Here we give calculated c-axis Drude plasma energy, density of states near the Fermi level and product of resistivity and mean free path for 7 crystals that contain ruthenium. All values come from PBE runs in Quantum ESPRESSO 7.5.

```
crystal,c-axis Drude plasma energy (eV),DOS within 0.2 eV of the Fermi level (states/eV per atom),resistivity × mean free path (×10⁻¹⁶ Ω m²)
Al3Ru2 (I4/mmm),2.89,0.267,17.09
Al3NiRu2 (P-3m1),4.45,0.239,14.95
Al3RhRu2 (P-3m1),5.45,0.528,10.20
NbRuCN (P3m1),2.92,0.642,9.21
IrRu (P-3m1),6.88,0.914,5.25
RhRu (P-3m1),6.23,1.071,5.07
IrRu (P4/mmm),9.66,0.938,3.95
```

Across the table, c-axis Drude plasma energy and product of resistivity and mean free path mostly move in opposite directions, a higher c-axis Drude plasma energy usually meaning a smaller product of resistivity and mean free path. Compare Al3NiRu2 and NbRuCN: Al3NiRu2 has the higher c-axis Drude plasma energy, 4.45 eV against 2.92 eV, yet its product of resistivity and mean free path of 14.95 ×10⁻¹⁶ Ω m² is larger than the 9.21 ×10⁻¹⁶ Ω m² found for NbRuCN.